## Calculated change in volume per atom and distance to the site's neighbours for silicon-doped crystals

The table lists change in volume per atom and distance to the site's neighbours for 8 silicon-doped crystals, all calculated with PBE+D3(BJ) in CP2K.

\begin{tabular}{lrrrr}
\hline
crystal & crystal structure & defect & change in volume (\%) & mean distance to neighbours (Å) \\
\hline
AlP & zinc blende & Si-doped, cell of 32 atoms & 0.8 & 2.4069 \\
Ga2In3As2P3 & Cm & Si-doped, cell of 30 atoms & 0.4 & 2.5027 \\
Ga4BiSb3 & P-4m2 & Si-doped, cell of 32 atoms & 0.3 & 2.6867 \\
Al3GaIn2N6 & P31m & Si-doped, cell of 36 atoms & 0.2 & 1.8197 \\
Al2SbAs & P-4m2 & Si-doped, cell of 32 atoms & -0.1 & 2.5465 \\
GaAlAs2 & P-4m2 & Si-doped, +2\% biaxial strain in the (001) plane, cell of 32 atoms & -0.2 & 2.4397 \\
Ge3C & P3m1 & Si-doped, cell of 32 atoms & -0.6 & 2.3301 \\
Al2GaSb3 & P3m1 & Si-doped, cell of 24 atoms & -2.3 & 2.4415 \\
\hline
\end{tabular}

In distance to the site's neighbours, the table spanned 1.8197 Å (Si-doped Al3GaIn2N6) to 2.6867 Å (Si-doped Ga4BiSb3). Sorting by distance to the site's neighbours gave no clear order in change in volume per atom. With a distance to the site's neighbours of 2.4069 Å, Si-doped AlP was close to Si-doped Al2GaSb3 at 2.4415 Å. In change in volume per atom, however, the two stood apart, at 0.8 % and -2.3 %.